## Density and band gap computed for a set of crystals of space group P1

We report the density and band gap of 11 crystals of space group P1. All values were computed with PBE in VASP 6.6.1.

\begin{tabular}{lrr}
\hline
crystal & density (g/cm³) & band gap (eV) \\
\hline
TiGe3As4O2 & 4.32 & 0.3 \\
AlGa3Sb2As2 & 4.86 & 0.0 \\
Al2GaInSb4 & 4.77 & 0.2 \\
Al4GaIn3N8 & 5.20 & 1.5 \\
TlAgTeS & 6.30 & 0.0 \\
Al5In3O12 & 5.66 & 2.7 \\
GeSnSb4S8 & 3.78 & 1.2 \\
AlInP6O18 & 3.02 & 4.7 \\
Li2Al2Si3GeO12 & 3.36 & 4.5 \\
TaNbAl2N4O2 & 4.17 & 2.8 \\
Nb8As5P3 & 7.37 & 0.0 \\
\hline
\end{tabular}

In most cases, the crystals with a larger band gap have a lower density. An exception appears for Al5In3O12 and TiGe3As4O2. Their band gaps are 2.7 eV and 0.3 eV, so the band gap of Al5In3O12 is larger. Their densities are 5.66 g/cm³ and 4.32 g/cm³, so the density of Al5In3O12 is higher. Al4GaIn3N8 and Al2GaInSb4 form one more exception. The larger band gap belongs to Al4GaIn3N8 (1.5 eV, compared with 0.2 eV for Al2GaInSb4). The density of Al4GaIn3N8, at 5.20 g/cm³, is higher than the 4.77 g/cm³ found for Al2GaInSb4. We separate the 5 crystals that contain oxygen from the rest. Their mean band gap is 3.0 eV, against 0.5 eV for the others.